**Outward shift of the neighbours, maximum shift of a host atom and defect formation energy of indium vacancies in crystals that contain antimony from calculation**

We calculated the outward shift of the neighbours, maximum shift of a host atom and defect formation energy of 10 indium vacancies in crystals that contain antimony with PET-OMAD-S in UPET 0.3.1, and the table collects the results.

```
crystal     crystal structure                                                defect  mean outward shift of neighbours (Å)  max. shift of a host atom (Å)  defect formation energy (eV)
GaInBiSb                  R3m                          In vacancy, cell of 27 atoms                                 -0.55                          0.623                         0.875
In2SbP                   P3m1   In vacancy (next to 1 P and 3 Sb), cell of 35 atoms                                 -0.54                          0.646                         1.706
AlIn2Sb3                I-4m2                          In vacancy, cell of 29 atoms                                 -0.52                          0.588                         2.129
GaIn2Sb3                 P3m1            In vacancy (site 2 of 2), cell of 23 atoms                                 -0.49                          0.512                         2.147
In4BSb3As2                R3m  In vacancy (next to 1 As and 3 Sb), cell of 29 atoms                                 -0.47                          0.499                         1.100
In2SbAs                 P-4m2                          In vacancy, cell of 31 atoms                                 -0.46                          0.639                         2.293
GaIn2Sb2As               P3m1  In vacancy (next to 3 As and 1 Sb), cell of 23 atoms                                 -0.34                          0.449                         2.750
Al2InSb3                   Cm            In vacancy (site 1 of 2), cell of 23 atoms                                 -0.32                          0.407                         2.364
In6SbAs5                   Pm            In vacancy (site 5 of 6), cell of 23 atoms                                 -0.25                          0.399                         3.163
AlInSbN                   R3m                          In vacancy, cell of 27 atoms                                  0.50                          0.509                         1.326
```

The maximum shift of a host atom ranges from 0.399 Å for the In vacancy in In6SbAs5 to 0.646 Å for the In vacancy in In2SbP. Crystals with a larger outward shift of the neighbours mostly have a smaller maximum shift of a host atom. The tendency does not hold for the In vacancy in In2SbAs and the In vacancy in AlIn2Sb3. Although the In vacancy in In2SbAs has the larger outward shift of the neighbours, -0.46 Å compared with -0.52 Å, its maximum shift of a host atom of 0.639 Å is larger than the 0.588 Å of the In vacancy in AlIn2Sb3.

All defects here carry no charge. Their energies assume that atoms are exchanged with the pure elements.